# Crystals of space group I4_1/amd and their mean nearest-neighbour distance and band gap

We consider 15 crystals of space group I4_1/amd. Their mean nearest-neighbour distance and band gap were calculated with VASP at the SCAN+rVV10 level and are listed below. The column with the mean atomic mass requires no calculation, since it is determined by the formula alone.

| crystal | mean nearest-neighbour distance (Å) | mean atomic mass (u) | band gap (eV) |
|---|---|---|---|
| ScVO4 | 1.77 | 27 | 2.99 |
| LiInO2 | 2.16 | 38 | 2.54 |
| LaVO4 | 1.84 | 42 | 3.40 |
| SnO2 | 2.05 | 50 | 2.25 |
| TiO2 | 1.93 | 27 | 2.52 |
| LiAlO2 | 1.89 | 16 | 7.22 |
| MoB | 2.08 | 53 | 0.00 |
| LiScO2 | 2.10 | 21 | 4.49 |
| YVO4 | 1.81 | 34 | 3.30 |
| HfZnN2 | 2.17 | 68 | 1.36 |
| ZrO2 | 2.07 | 41 | 4.48 |
| HfSiO4 | 1.70 | 45 | 6.00 |
| CaHfN2 | 2.20 | 62 | 0.43 |
| MgHfN2 | 2.18 | 58 | 1.13 |
| BiVO4 | 1.83 | 54 | 2.80 |

In general, a higher mean atomic mass goes together with a smaller band gap. Not every pair follows this pattern. For HfSiO4 the mean atomic mass is 45 u and for TiO2 it is 27 u, so HfSiO4 has the higher mean atomic mass, yet the band gap of HfSiO4, 6.00 eV, is larger than the 2.52 eV of TiO2. Along ScVO4 2.99 eV, YVO4 3.30 eV, LaVO4 3.40 eV, where one element descends its group, the band gap rises steadily. Separating the 11 crystals that contain oxygen from the others gives mean band gaps of 3.82 eV and 0.73 eV, respectively. The band gap is largest for LiAlO2, at 7.22 eV, and smallest for MoB, at 0.00 eV.